I ran HSE06@PBE calculations in GPAW 26.7.0 for 10 crystals of space group P312, and the table gives the resulting band gaps. These values refer to structures relaxed beforehand with PBEsol. The mean atomic mass is not a result of the calculations. It follows directly from the formula.

| crystal | mean atomic mass (u) | band gap (eV) |
|---|---|---|
| CaLiAlF6 | 20.89 | 10.14 |
| LiMgAlF6 | 19.14 | 10.11 |
| LiZnAlF6 | 23.70 | 8.32 |
| CaZrMoO6 | 35.92 | 4.58 |
| BaTaSbO6 | 59.56 | 4.52 |
| CaSnPbCl6 | 64.30 | 3.74 |
| CdMoSiO6 | 36.94 | 3.62 |
| SrBiSbO6 | 57.15 | 3.32 |
| MgSnPbBr6 | 92.18 | 2.54 |
| MoSnPbO6 | 57.54 | 2.02 |

There is a general tendency for the band gap to be smaller in crystals whose mean atomic mass is higher, with some departures. This does not hold for BaTaSbO6 and CdMoSiO6. Although the mean atomic mass of BaTaSbO6 is higher (59.56 u compared with 36.94 u), its band gap is larger (4.52 eV compared with 3.62 eV). The same departure from the tendency appears for CaSnPbCl6 and SrBiSbO6. Although CaSnPbCl6 has the higher mean atomic mass of the two (64.30 u versus 57.15 u), its band gap is larger: 3.74 eV against 3.32 eV.